The table below lists the band gaps of 9 crystals of space group R3m that contain tellurium, as I calculated them with MS2 in VASP. I had relaxed the crystal structures with rev-vdW-DF2 before these calculations. I did not calculate the mean atomic mass. It follows directly from the formula of each crystal.

| crystal | band gap (eV) | mean atomic mass (u) |
|---|---|---|
| SnBiSbTe4 | 0.26 | 137.12 |
| Ge4SnTe4S | 0.57 | 95.17 |
| GaInGe2Te5 | 0.00 | 107.53 |
| Ga2TeSe2 | 0.00 | 85.00 |
| Sb2TeSe2 | 0.35 | 105.81 |
| GeBi2Te4 | 0.31 | 143.00 |
| Ga2Ge3Te6 | 0.00 | 102.09 |
| GaGe2BiTe5 | 0.00 | 118.00 |
| Sc2TeSe2 | 0.47 | 75.09 |

In these data the mean atomic mass shows no clear dependence on the band gap. Separating out the 4 crystals that contain gallium gives a mean band gap of 0.00 eV for them and 0.39 eV for the rest.